**Computed maximum atomic spin moment, degree of spin polarisation near the Fermi level and density of states near the Fermi level for a set of crystals of four elements**

This table gives calculated maximum atomic spin moment, degree of spin polarisation near the Fermi level and density of states near the Fermi level for 13 crystals of four elements. The method is RPBE, and the program is GPAW. The structures used here come from an earlier relaxation with PBEsol. The mean atomic mass in the table follows from the formula alone and needs no calculation.

```
crystal	max. spin moment of an atom (μB)	degree of spin polarisation (%)	mean atomic mass (u)	DOS within 0.2 eV of the Fermi level (states/eV per atom)
TiRuPb2O6 (I4/m)	1.298	64.30	65.93	0.290
Sr2TiMnTe6 (P-3m1)	3.092	14.88	104.36	0.571
NbRuPb2O6 (I4/m)	0.748	79.23	70.44	0.327
Cs2MnAgF6 (Fm-3m)	3.686	100.00	54.26	0.248
Sr2TiVTe6 (P-3m1)	1.273	39.82	103.96	0.805
La2AlFeO6 (Fm-3m)	0.870	100.00	45.66	0.462
ScTiSb2O6 (Pmm2)	0.366	63.93	43.23	0.248
Mn3In2Ru3C2 (P-4m2)	2.213	24.91	72.17	0.654
HfFe2PbO6 (R32)	2.658	73.18	59.34	0.469
ScFe2BiO6 (R3)	3.615	99.97	46.16	0.504
ScInCo6N2 (P4/mmm)	0.969	21.68	54.14	0.569
MnCu2SnTe4 (I-42m)	3.876	0.66	101.39	0.260
Co3Sn2SeO (R3m)	0.349	74.07	72.74	0.408
```

MnCu2SnTe4 has the largest maximum atomic spin moment in the table, 3.876 μB, and Co3Sn2SeO has the smallest, at 0.349 μB. The mean atomic mass does not follow the maximum atomic spin moment in any clear way within this set.